The table below gives the transverse speed of sound, Young's modulus and formation energy of 8 crystals that contain titanium, all calculated with PET-OMAD-S in UPET.

```
crystal,structure,transverse speed of sound (km/s),Young's modulus (GPa),formation energy (eV/atom)
Ti5Ru4W,P4/mmm,3.02,228.5,-0.592
TiNbSi3Ge,C2,4.38,261.9,-0.612
TiTaAg2,P-6m2,1.90,108.4,0.183
ZrTiC2,C2/m,5.07,375.5,-0.861
Ti4CN3,P4/mmm,5.68,431.2,-1.735
TiNbMo2,Imm2,2.57,156.4,-0.135
ScTi3Ru4,Im-3m,3.25,233.5,-0.700
YTi2S4I,P4/mmm,2.73,72.0,-1.361
```

There is a general tendency for the formation energy to be lower in crystals with a higher transverse speed of sound. One exception is TiNbSi3Ge: its transverse speed of sound of 4.38 km/s is higher than the 2.73 km/s of YTi2S4I, but its formation energy, -0.612 eV/atom, is higher than that of YTi2S4I, -1.361 eV/atom. At one end of the range stands TiTaAg2, with a formation energy of 0.183 eV/atom. At the other stands Ti4CN3, with -1.735 eV/atom.